**Computed density and volume per atom across a set of crystals that contain titanium**

Listed here are 11 crystals that contain titanium together with their density and volume per atom, which were obtained from PBEsol calculations in VASP. The mean atomic mass is not a calculated result but follows directly from the chemical formula.

```
crystal               density (g/cm³)  volume per atom (Å³)  mean atomic mass (u)
ZrHf2TiN4 (I-4m2)                10.4                11.036                    69
HfTiZn2Cd2Pd2 (Pmm2)              9.9                16.616                    99
TiTaAlC (P6_3mc)                  8.0                13.830                    67
TiNb4VN6 (P3m1)                   7.7                 9.969                    46
TiNbGe2 (Amm2)                    7.3                16.179                    72
CdTiO3 (R32)                      5.9                11.782                    42
BaSrZrTiO6 (I-4)                  5.8                13.235                    46
Ti4AlInN2 (P-3m1)                 5.6                13.450                    45
Ca3HfTiO7 (I4mm)                  4.9                12.864                    38
Ti8C3N (C222)                     4.7                12.858                    36
HfTiGe2O8 (Pm)                    4.1                16.824                    42
```

Across the table, the density ranges from 4.1 g/cm³ for HfTiGe2O8 to 10.4 g/cm³ for ZrHf2TiN4. There is a general tendency for the mean atomic mass to be higher where the density is higher. An exception is TiTaAlC: its density (8.0 g/cm³) is higher than that of TiNbGe2 (7.3 g/cm³), yet its mean atomic mass, 67 u, is lower than that of TiNbGe2 (72 u). Because density equals the mean atomic mass divided by the volume per atom, TiNbGe2 can be less dense than TiTaAlC while having heavier atoms. Each atom of TiNbGe2 occupies 16.179 Å³ against 13.830 Å³, and this accounts for the difference.